We run VASP with PBEsol on 8 crystals of space group Pm and report their calculated maximum atomic spin moment, volume per atom and degree of spin polarisation near the Fermi level in the table.

| crystal | max. spin moment of an atom (μB) | volume per atom (Å³) | degree of spin polarisation (%) |
|---|---|---|---|
| Fe3CoNiPt | 2.671 | 11.80 | 45.2 |
| Mg2CdCuO4 | 0.601 | 12.72 | 91.5 |
| Co3Ni3Pt2 | 1.794 | 11.88 | 70.7 |
| Fe3Pt5 | 2.957 | 13.94 | 28.1 |
| Fe2CuPtB4 | 0.612 | 8.62 | 4.0 |
| VPd3Pt2Si3 | 1.784 | 14.15 | 12.9 |
| CoCu4Ag | 1.389 | 12.13 | 50.4 |
| CoPd4PtSi3 | 0.821 | 13.55 | 40.0 |

The maximum atomic spin moment does not follow the volume per atom in any clear way here. VPd3Pt2Si3 shows the largest volume per atom in the table (14.15 Å³), while Fe2CuPtB4 shows the smallest (8.62 Å³). The calculations do not tell whether each of these crystals can actually be made. Some of them exist only on paper.